For 11 films with (11-20) faces the calculated work function and mean nearest-neighbour distance are given below. The calculations used PBE and were run in GPAW.

| crystal | crystal structure | film | work function (eV) | mean nearest-neighbour distance (Å) |
|---|---|---|---|---|
| HfNbC2(11-20) | R-3m | 4.8 Å | 3.8 | 2.198 |
| Si5C(11-20) | P3m1 | 7.2 Å | 4.9 | 2.113 |
| ZnCo3Si5(11-20) | P3m1 | 5.7 Å | 4.7 | 2.314 |
| Rh2Ir(11-20) | CdI2 type | 5.4 Å | 4.8 | 2.570 |
| TaSiC2(11-20) | P6_3mc | 4.8 Å | 4.2 | 1.902 |
| Bi(11-20) | R-3m | 13.8 Å | 4.0 | 3.058 |
| AgAu(11-20) | R-3m | 5.8 Å | 4.5 | 2.808 |
| Al3CuAg(11-20) | P3m1 | 4.3 Å | 4.4 | 2.589 |
| Li2InPt3(11-20) | – | 8 Å, In at the surface | 4.3 | 2.650 |
| Ti3Pt3SiGe2(11-20) | P3m1 | 4.2 Å | 4.1 | 2.463 |
| AlCu(11-20) | R-3m | 8.3 Å | 4.5 | 2.573 |

Work function and mean nearest-neighbour distance do not appear to be connected in any clear way here. The mean nearest-neighbour distance is largest for Bi(11-20), with 3.058 Å, and smallest for TaSiC2(11-20), with 1.902 Å.